### Table of shear modulus, Poisson's ratio and formation energy for crystals that contain nitrogen

Below are 10 crystals that contain nitrogen with their shear modulus, Poisson's ratio and formation energy. All values were calculated with PET-MAD-S 1.6 using UPET.

```
crystal        structure  shear modulus (GPa)  Poisson's ratio  formation energy (eV/atom)
Ga2InN3             Immm               117.71             0.28                     -0.0522
NbMo2N3           P6_322               164.78             0.26                     -0.7417
Al7GaP4N4             P1                76.44             0.25                     -0.8525
Sc2Al3GaIn2N8       C2/m               141.31             0.24                     -1.0315
TiInN2            P4/nmm               128.48             0.24                     -0.8191
Sc3GaN4             Pmmm               145.20             0.22                     -1.6904
Zr2HfTiN4           Pmm2               170.44             0.21                     -1.9146
ZrHfN2              Fdd2               172.35             0.20                     -1.9501
TiWN2               Pmm2               218.74             0.19                     -1.2012
Sc3AlN4             R-3m               163.15             0.19                     -1.9981
```

The Poisson's ratio and the shear modulus mostly move in opposite directions, so a higher Poisson's ratio usually means a lower shear modulus. NbMo2N3 doesn't follow this tendency: its Poisson's ratio is higher than that of Sc2Al3GaIn2N8 (0.26 against 0.24), yet its shear modulus is higher (164.78 GPa against 141.31 GPa). At 218.74 GPa, the shear modulus of TiWN2 is the highest shear modulus here. The lowest shear modulus is that of Al7GaP4N4, at 76.44 GPa. The 4 crystals that contain gallium have a mean shear modulus of 120.16 GPa, the others one of 169.66 GPa.